Worked example: volume per atom, density and formation energy of crystals of three elements

In this example, 10 crystals of three elements are compared. Their volume per atom, density and formation energy were calculated with PBE, using CP2K. The column of mean atomic mass was not produced by the calculations. It is simply worked out from the formula.

```
crystal    structure  volume per atom (Å³)  density (g/cm³)  mean atomic mass (u)  formation energy (eV/atom)
HfNbGe2       P4/mmm                 19.24             8.99                 104.2                      −0.334
Pd3IrSi4          Pm                 14.93             8.67                  78.0                      −0.555
Al5CoPt           Cm                 14.51             6.36                  55.6                      −0.360
Zr3Sn3N8        R-3m                 14.00             6.29                  53.0                      −0.546
Ti2SiGe3      C222_1                 15.77             6.00                  57.0                      −0.420
HfNbS4         P-4m2                 19.48             5.68                  66.6                      −1.000
YAlNi          P-62m                 18.28             5.28                  58.2                      −0.609
Si5Ge5Sn2         Pm                 24.45             4.19                  61.7                       0.108
Ba3CaCl8       Pm-3m                 31.70             3.21                  61.3                      −2.533
K2Ba3Sr3         R3m                 62.71             2.49                  94.1                       0.102
```

For HfNbGe2, the density is highest in the table, at 8.99 g/cm³. For K2Ba3Sr3, it is lowest, at 2.49 g/cm³. In general, the density tends to be lower where the volume per atom is larger. This is a tendency, not a strict rule. The trend does not hold everywhere. Compared with Zr3Sn3N8, HfNbGe2 has a larger volume per atom (19.24 Å³ against 14.00 Å³), but its density is higher (8.99 g/cm³ against 6.29 g/cm³). For HfNbGe2, each atom takes up more room than in Zr3Sn3N8, yet the density is higher. This is because the mean atomic mass of HfNbGe2, 104.2 u, is greater than that of Zr3Sn3N8, 53.0 u. PBE usually gives volumes slightly larger than measured, and therefore densities that are slightly too low.